We calculated the density of states near the Fermi level and Fermi velocity of 12 crystals that contain aluminium. The method was PW91, and the program was Elk. The results are in the table. We did not relax the structures here. That had been done earlier with PBEsol. The mean atomic mass was not a result of the calculations. It followed from the formula.

\begin{tabular}{lrrr}
\hline
crystal & DOS within 0.2 eV of the Fermi level (states/eV per atom) & mean atomic mass (u) & mean Fermi velocity (×10⁵ m/s) \\
\hline
TiAl (WC type) & 1.219 & 37 & 2.96 \\
VAl (WC type) & 0.713 & 39 & 3.54 \\
NbAl (WC type) & 0.697 & 60 & 4.78 \\
BaAlSi (P-6m2) & 0.564 & 64 & 4.18 \\
TaAl (WC type) & 0.503 & 104 & 5.77 \\
AlIn (R-3m) & 0.449 & 71 & 13.43 \\
TiAl3 (I4/mmm) & 0.440 & 32 & 4.57 \\
MgAl (R-3m) & 0.418 & 26 & 11.55 \\
SrAlSi (P-6m2) & 0.409 & 48 & 5.75 \\
AlGa (R-3m) & 0.400 & 48 & 14.07 \\
AlAg (R-3m) & 0.347 & 67 & 9.29 \\
Al3Cu (I4/mmm) & 0.341 & 36 & 12.38 \\
\hline
\end{tabular}

- Of all the crystals, TiAl reached the highest density of states near the Fermi level: 1.219 states/eV per atom. Al3Cu had the lowest density of states near the Fermi level: 0.341 states/eV per atom.
- Fermi velocity and density of states near the Fermi level tended to move in opposite directions. A higher Fermi velocity usually came with a lower density of states near the Fermi level.
- An exception appeared with AlIn. Its Fermi velocity of 13.43 ×10⁵ m/s exceeded the 5.75 ×10⁵ m/s of SrAlSi. Its density of states near the Fermi level of 0.449 states/eV per atom was nonetheless higher than that of SrAlSi, which was 0.409 states/eV per atom.
- TaAl and TiAl3 also broke the trend. The Fermi velocity of TaAl was 5.77 ×10⁵ m/s, and that of TiAl3 was 4.57 ×10⁵ m/s. So TaAl had the higher Fermi velocity. Even so, its density of states near the Fermi level of 0.503 states/eV per atom was higher than the 0.440 states/eV per atom of TiAl3.